## Calculated mean nearest-neighbour distance, density and density of states near the Fermi level for crystals that contain silicon

Calculations with PBEsol in GPAW 26.7.0 gave the mean nearest-neighbour distance, density and density of states near the Fermi level of the 17 crystals that contain silicon listed here.

\begin{tabular}{lrrr}
\hline
crystal & mean nearest-neighbour distance (Å) & density (g/cm³) & DOS within 0.2 eV of the Fermi level (states/eV per atom) \\
\hline
HfSiGe (F222) & 2.6666 & 9.343 & 0.32 \\
ZrTi2WSi4 (Pmmm) & 2.5809 & 6.683 & 0.62 \\
Zr2TiTaSi4 (Pmmm) & 2.6242 & 6.749 & 0.50 \\
SiGeC (Imma) & 2.0314 & 4.226 & 0.15 \\
TiNiSi4 (R-3m) & 2.3561 & 4.177 & 0.34 \\
NiRu2Si2Ge (P4/mmm) & 2.5004 & 8.728 & 0.35 \\
Pt4Si3Ge (Pm) & 2.4346 & 12.742 & 0.23 \\
TaNiSi2 (P4/mmm) & 2.6160 & 9.301 & 0.62 \\
Ni3PtSi4 (Cmmm) & 2.4565 & 8.451 & 0.33 \\
NbSiC2 (P-3m1) & 2.0087 & 5.206 & 0.19 \\
Y3Si2I (P-3m1) & 2.8782 & 4.752 & 0.33 \\
HfTi2V2Si3 (Pmmm) & 2.5792 & 6.570 & 0.77 \\
Ta2NiPtSi4 (Pm) & 2.3781 & 10.403 & 0.51 \\
Ni2ReSi (Heusler) & 2.4860 & 11.642 & 1.18 \\
TaSiSb (P4/nmm) & 2.6860 & 10.239 & 0.22 \\
AuSiAs (half-Heusler) & 2.6701 & 8.498 & 0.30 \\
NiPt3Si2Ge2 (Pm) & 2.4134 & 11.839 & 0.28 \\
\hline
\end{tabular}

The mean nearest-neighbour distance showed no clear dependence on density of states near the Fermi level across the table. The highest density of states near the Fermi level was found for Ni2ReSi, at 1.18 states/eV per atom. The lowest density of states near the Fermi level belonged to SiGeC, at 0.15 states/eV per atom. Of the entries, 5 contain germanium. Their mean density of states near the Fermi level was 0.27 states/eV per atom, compared with 0.49 states/eV per atom for the others.